Below are maximum atomic spin moment and Fermi velocity for 14 crystals of three elements. These are calculated values, obtained with r2SCAN in VASP. Before these calculations, all structures had been relaxed with PBE. Mean atomic mass comes from the chemical formula, not from the calculations.

```
crystal	structure	mean atomic mass (u)	max. spin moment of an atom (μB)	mean Fermi velocity (×10⁵ m/s)
GdGaGe	P-6m2	100	6.81	5.15
MnFeTe2	P-3m1	91	3.99	4.09
MnFe2Au	Pmm2	91	3.78	4.70
MnCrSb2	P-3m1	88	3.67	5.68
MnCrAs2	P-3m1	64	3.55	5.37
CrAuSe2	P-3m1	102	3.31	4.11
FeCoPt2	I-4m2	126	3.26	3.53
VCrAs2	P-3m1	63	3.09	3.67
Mn2HgSi	P4/mmm	85	3.00	4.28
Cr2AsP	P-6m2	52	2.85	4.48
CoNiPd2	Pmm2	83	2.18	3.54
VNi2Sb	Heusler	73	2.02	2.46
TaCrN2	Imm2	65	1.44	2.42
VCdN2	R-3m	48	1.05	2.23
```

GdGaGe and VCdN2 mark the two ends of the maximum atomic spin moment range. The value is 6.81 μB for GdGaGe and 1.05 μB for VCdN2. Crystals with a larger maximum atomic spin moment mostly have a higher Fermi velocity as well. An exception: MnFeTe2 has a larger maximum atomic spin moment than MnCrAs2 (3.99 μB against 3.55 μB), yet its Fermi velocity of 4.09 ×10⁵ m/s is lower than the 5.37 ×10⁵ m/s of MnCrAs2. The same happens for FeCoPt2 and Cr2AsP. Of the two, FeCoPt2 has the larger maximum atomic spin moment (3.26 μB vs. 2.85 μB). Its Fermi velocity is still lower (3.53 ×10⁵ m/s vs. 4.48 ×10⁵ m/s). Of the crystals listed, 3 contain vanadium. Their mean maximum atomic spin moment is 2.05 μB, against 3.44 μB for the others.